**Minimum optical phonon frequency and mean nearest-neighbour distance for crystals that contain oxygen**

Calculated minimum optical phonon frequency and mean nearest-neighbour distance of 11 crystals that contain oxygen are given below. Method: PET-OMat-S. Program: UPET.

```json
[
  {"crystal": "VSn3O8", "structure": "P2", "min. optical phonon at Γ (cm⁻¹)": -206.1, "mean nearest-neighbour distance (Å)": 2.01},
  {"crystal": "TiWO5", "structure": "Amm2", "min. optical phonon at Γ (cm⁻¹)": -364.0, "mean nearest-neighbour distance (Å)": 1.91},
  {"crystal": "LiCuPO4", "structure": "R-3", "min. optical phonon at Γ (cm⁻¹)": -140.2, "mean nearest-neighbour distance (Å)": 1.67},
  {"crystal": "LiFePd2O4", "structure": "C2/m", "min. optical phonon at Γ (cm⁻¹)": 103.2, "mean nearest-neighbour distance (Å)": 1.94},
  {"crystal": "Sr2MnPtO6", "structure": "P4/mmm", "min. optical phonon at Γ (cm⁻¹)": -258.7, "mean nearest-neighbour distance (Å)": 2.13},
  {"crystal": "Zr2HfNbO8", "structure": "Pmm2", "min. optical phonon at Γ (cm⁻¹)": 28.1, "mean nearest-neighbour distance (Å)": 2.07},
  {"crystal": "MnSnO3", "structure": "R3c", "min. optical phonon at Γ (cm⁻¹)": 139.7, "mean nearest-neighbour distance (Å)": 2.09},
  {"crystal": "NbSbO4", "structure": "Cmmm", "min. optical phonon at Γ (cm⁻¹)": -208.1, "mean nearest-neighbour distance (Å)": 2.06},
  {"crystal": "MgAl2O4", "structure": "Imma", "min. optical phonon at Γ (cm⁻¹)": 225.2, "mean nearest-neighbour distance (Å)": 1.86},
  {"crystal": "ZrVO4", "structure": "P-4m2", "min. optical phonon at Γ (cm⁻¹)": -85.7, "mean nearest-neighbour distance (Å)": 2.01},
  {"crystal": "Sc2FeBiO6", "structure": "Cm", "min. optical phonon at Γ (cm⁻¹)": 67.8, "mean nearest-neighbour distance (Å)": 1.96}
]
```

Mean nearest-neighbour distance and minimum optical phonon frequency show no clear relation in this table. Zr2HfNbO8 and NbSbO4 have nearly the same mean nearest-neighbour distance (2.07 Å and 2.06 Å) but clearly different minimum optical phonon frequencies (28.1 cm⁻¹ and -208.1 cm⁻¹). Of the crystals listed, Sr2MnPtO6 has the largest mean nearest-neighbour distance and LiCuPO4 the smallest.

Where the table gives a negative phonon frequency, that frequency is imaginary, and the structure is not stable in this configuration.